This table lists the density and lattice parameter a of 14 crystals of space group P3m1, which I calculated with PBE+D4 in CP2K. Unlike the other columns, the mean atomic mass needs no calculation beyond the formula.

| crystal | density (g/cm³) | mean atomic mass (u) | a (Å) |
|---|---|---|---|
| Al2PN | 2.8 | 25 | 3.452 |
| Al4TeSe2S | 3.5 | 53 | 3.778 |
| BAsPN | 4.0 | 33 | 3.107 |
| Cd2PCl | 4.3 | 73 | 4.344 |
| GaBPN | 4.4 | 31 | 3.185 |
| AlIn2Sb2P | 4.9 | 89 | 4.388 |
| In2AsP | 5.1 | 84 | 4.244 |
| AlIn2Sb2As | 5.1 | 96 | 4.442 |
| AlIn2Sb2N | 5.5 | 86 | 4.154 |
| Cd3HgSe2S2 | 5.8 | 95 | 4.266 |
| Cd5HgTe4Se2 | 6.0 | 119 | 4.525 |
| GaTlSeS | 6.2 | 96 | 3.873 |
| GaInN2 | 6.4 | 53 | 3.377 |
| Cu2AuI3 | 6.7 | 117 | 4.296 |

The lattice parameter a ranges from 3.107 Å for BAsPN up to 4.525 Å for Cd5HgTe4Se2. Crystals with a higher mean atomic mass mostly have a larger lattice parameter a as well. Compare GaTlSeS with Cd2PCl. With 96 u against 73 u, GaTlSeS has a higher mean atomic mass, yet its lattice parameter a of 3.873 Å is smaller than the 4.344 Å of Cd2PCl.